This entry collects effective hole mass and mean nearest-neighbour distance of 6 crystals that contain tungsten. We calculated everything with r2SCAN, using VASP.

| crystal | structure | hole mass (mₑ) | mean nearest-neighbour distance (Å) |
|---|---|---|---|
| WSe3 | P4/ncc | 0.92 | 2.35 |
| WPb3O6 | Fm-3m | 0.31 | 2.19 |
| Zn5CdW2N8 | P1 | 1.39 | 1.95 |
| WSnO4 | Pnna | 1.85 | 1.90 |
| W2MoO9 | Cmmm | 1.87 | 1.90 |
| HfWO5 | Pm | 2.20 | 1.89 |

The mean nearest-neighbour distance runs from 1.89 Å for HfWO5 up to 2.35 Å for WSe3. Mean nearest-neighbour distance and effective hole mass tend to move in opposite directions here: where the mean nearest-neighbour distance is larger, the effective hole mass is mostly smaller. Compare WSe3 with WPb3O6: mean nearest-neighbour distance is 2.35 Å and 2.19 Å, effective hole mass is 0.92 mₑ and 0.31 mₑ. So WSe3 has the larger mean nearest-neighbour distance but the larger effective hole mass.